## Results for point defects in crystals that contain oxygen: gap between filled and empty levels and maximum atomic spin moment

The table lists the gap between filled and empty levels and maximum atomic spin moment of 19 point defects in crystals that contain oxygen, as calculated with B3LYP in VASP. Prior to the calculations, each crystal structure had been relaxed with PBE.

| crystal | crystal structure | defect | gap between filled and empty levels (eV) | max. spin moment of an atom (μB) |
|---|---|---|---|---|
| LiAlO2 | P4_12_12 | 6.25% N | 3.20 | 0.6 |
| HfGeO4 | I4_1/a | V-doped, cell of 24 atoms | 3.11 | 1.0 |
| SiGeO4 | Cmmm | Fe-doped, cell of 24 atoms | 2.24 | 1.8 |
| ZrHfO4 | P-4m2 | Zr vacancy, cell of 23 atoms | 2.17 | 0.7 |
| SnSiO4 | Cmmm | Cr-doped, cell of 24 atoms | 2.02 | 2.0 |
| Ba2LaSbO6 | R-3 | P-doped, cell of 40 atoms | 1.92 | 0.3 |
| ZrO2 | P2_1/c | 25% Nb | 1.86 | 0.8 |
| HfTi2GeO8 | P2/m | O vacancy (next to 1 Hf and 2 Ti), cell of 23 atoms | 1.55 | 0.4 |
| Ba2SrTi3O9 | P3m1 | Bi-doped, cell of 30 atoms | 1.36 | 0.2 |
| SiO2 | P3_121 | 11.1% B | 1.11 | 0.3 |
| TiO2 | C222_1 | H-doped, cell of 36 atoms | 0.92 | 0.2 |
| Mn3Cd2O8 | P6_3mc | Cd vacancy (6-fold site), cell of 25 atoms | 0.35 | 2.9 |
| BaSrTi2O6 | R3m | Ti vacancy (site 1 of 2), cell of 29 atoms | 0.00 | 0.8 |
| LuYTa2O8 | P2 | Li interstitial, cell of 25 atoms | 0.00 | 0.5 |
| Sn3PbO8 | Cmmm | Sn vacancy (site 2 of 2), cell of 23 atoms | 0.00 | 0.6 |
| CsBe2BO3F2 | R32 | B vacancy, cell of 35 atoms | 0.00 | 0.8 |
| MgCd2O3 | P-3m1 | Cd vacancy, cell of 23 atoms | 0.00 | 0.3 |
| WMoO6 | P4mm | 16.7% N | 0.00 | 0.5 |
| MgZn2O3 | Cmc2_1 | Zn vacancy (site 1 of 2), cell of 23 atoms | 0.00 | 0.5 |

Knowing the maximum atomic spin moment of a crystal in this table gives no clear indication of its gap between filled and empty levels. Separating the 3 crystals that contain germanium from the rest gives a mean gap between filled and empty levels of 2.30 eV for the former and 0.93 eV for the latter.